Calculations with r2SCAN in GPAW gave ionisation energy, band gap and electron affinity for 9 single layers that contain selenium, as tabulated below.

\begin{tabular}{lrrr}
\hline
crystal & ionisation energy (eV) & band gap (eV) & electron affinity (eV) \\
\hline
Pt2SnTe2Se2S2 & 5.84 & 1.5 & 4.34 \\
Ga2InSe2S & 6.13 & 2.3 & 3.86 \\
ZrHfSe4 & 5.98 & 0.9 & 5.06 \\
Pb4SeS3 & 4.59 & 2.0 & 2.63 \\
GaIn5Te3Se3 & 5.84 & 1.9 & 3.98 \\
ZrSn2Se5S & 6.33 & 0.7 & 5.60 \\
GeSnSe4 & 6.11 & 0.5 & 5.62 \\
HfSn3Se2S6 & 6.60 & 0.8 & 5.77 \\
HfSn2Se6 & 6.23 & 0.7 & 5.56 \\
\hline
\end{tabular}

In most pairs of crystals, the one with the larger band gap has the smaller electron affinity. The tendency does not hold for HfSn3Se2S6 and ZrSn2Se5S. With band gap values of 0.8 eV and 0.7 eV, the electron affinity of HfSn3Se2S6 is larger: 5.77 eV against 5.60 eV. Averaged over the 5 crystals that contain tin, band gap is 0.8 eV. Over the other crystals it is 1.8 eV. Values of band gap range from 0.5 eV for GeSnSe4 to 2.3 eV for Ga2InSe2S.